**Mean nearest-neighbour distance and electron affinity for a set of films that contain oxygen**

For 11 films that contain oxygen we computed the mean nearest-neighbour distance and electron affinity at the r2SCAN+rVV10 level in the unnamed plane-wave code. The results are given in the following table.

```
crystal           crystal structure    film  mean nearest-neighbour distance (Å)  electron affinity (eV)
AlInCu2O4(10-10)              P-3m1   5.4 Å                                1.865                     4.1
MgTiO3(0001)                    R-3   9.2 Å                                1.885                     1.9
MgNiO3(0001)                    R-3  18.0 Å                                1.877                     6.5
Mn2As2O7(110)                  C2/m  15.7 Å                                1.758                     4.2
MoPbO4(001)                  I4_1/a  15.4 Å                                1.899                     4.4
MgZnO2(11-20)                   R3m   8.1 Å                                1.914                     3.3
HfTiO4(100)                    C2/m  15.4 Å                                1.940                     3.6
YTaO4(110)                     C2/c   4.7 Å                                1.933                     1.5
KLaTiO4(100)                 P4/nmm   3.8 Å                                2.060                     1.5
SrNiO3(10-10)                P6_3mc  18.5 Å                                2.009                     2.9
LiNbO3(11-20)                   R3c  10.3 Å                                1.873                     3.7
```

- The mean nearest-neighbour distance barely differs between MgTiO3(0001) (1.885 Å) and MgNiO3(0001) (1.877 Å), yet the electron affinity is 1.9 eV for the first and 6.5 eV for the second.
- There is a tendency for a larger mean nearest-neighbour distance to come with a smaller electron affinity, with some exceptions.
- The trend does not hold for MoPbO4(001) and LiNbO3(11-20). The mean nearest-neighbour distance is 1.899 Å for MoPbO4(001) and 1.873 Å for LiNbO3(11-20), while the electron affinity is 4.4 eV for MoPbO4(001), which is larger than the 3.7 eV of LiNbO3(11-20).
- HfTiO4(100) is another exception: its mean nearest-neighbour distance is larger than that of MgTiO3(0001) (1.940 Å against 1.885 Å), yet its electron affinity is larger (3.6 eV against 1.9 eV).
- The mean electron affinity is 2.3 eV for the group of 3 crystals that contain titanium, against 3.8 eV outside that group.